Crystals that contain oxygen: effective electron mass and minimum direct gap

This page collects calculated effective electron mass and minimum direct gap for 9 crystals that contain oxygen. The calculations used TASK as implemented in VASP. All calculations start from structures relaxed with HSE06.

| crystal | structure | electron mass (mₑ) | minimum direct gap (eV) |
|---|---|---|---|
| HfGeN2O | Cc | 2.07 | 5.1 |
| HfO2 | Pca2_1 | 1.98 | 6.0 |
| Sr3Al2O6 | I4/mmm | 1.18 | 3.8 |
| BaTiO3 | Amm2 | 0.88 | 3.7 |
| ScAuO2 | R-3m | 0.67 | 3.0 |
| SnSiO4 | F-43m | 0.57 | 5.2 |
| Ca2GeO4 | I4/mmm | 0.49 | 5.5 |
| GaAsO3 | R3m | 0.38 | 5.1 |
| ZnO | rock salt | 0.24 | 3.9 |

The minimum direct gap varies without a clear pattern when the crystals are ordered by effective electron mass. At the two ends of the effective electron mass range are HfGeN2O, with 2.07 mₑ, and ZnO, with 0.24 mₑ.